For 7 crystals that contain bromine, the band gap, formation energy and volume per atom given here were obtained from SCAN calculations carried out with GPAW 26.7.0.

```
crystal	band gap (eV)	formation energy (eV/atom)	volume per atom (Å³)
LiBr (rock salt)	5.874	-1.84	20.583
Cs2BrCl (P4/mmm)	5.366	-2.20	37.447
Cs2IBr (P4/mmm)	4.429	-2.00	44.093
Ca4GeBr4 (P-43m)	0.694	-1.58	35.329
Ba4GeBr4 (P-43m)	0.288	-1.76	47.544
CsScBr2Cl (P4/mmm)	0.000	-2.06	30.322
CsScBr3 (cubic perovskite)	0.000	-1.96	32.001
```

The values give no clear sign that the band gap depends on the formation energy here.